**A table of crystals of space group I4mm and their elastic constant C13, longitudinal speed of sound and elastic constant C44**

Here are 8 crystals of space group I4mm with their elastic constant C13, longitudinal speed of sound and elastic constant C44. None of these numbers were measured. They come from PET-OMat-S calculations run in UPET.

| crystal | C13 (GPa) | longitudinal speed of sound (km/s) | C44 (GPa) |
|---|---|---|---|
| TiTaWC3 | 170.38 | 6.9 | 144 |
| CoCuPt | 147.91 | 4.6 | 109 |
| AlCuRu | 148.84 | 5.4 | 96 |
| AlWMo | 149.54 | 5.2 | 83 |
| HfTiNbN3 | 127.17 | 6.8 | 71 |
| CoCu3Ag | 118.92 | 4.6 | 66 |
| HfTiAg | 93.34 | 4.1 | 63 |
| SrAg2BiP | 42.32 | 3.1 | 17 |

At the top for longitudinal speed of sound stands TiTaWC3, with 6.9 km/s. At the bottom stands SrAg2BiP, with 3.1 km/s. There is a clear trend. A higher elastic constant C13 tends to come with a higher longitudinal speed of sound. A few crystals may break it. The tendency does not hold for AlWMo and HfTiNbN3. With 149.54 GPa against 127.17 GPa, AlWMo has the higher elastic constant C13, but with 5.2 km/s against 6.8 km/s, its longitudinal speed of sound is lower. Group the crystals by whether they contain silver. The 3 that do have a mean longitudinal speed of sound of 3.9 km/s. The others have 5.8 km/s.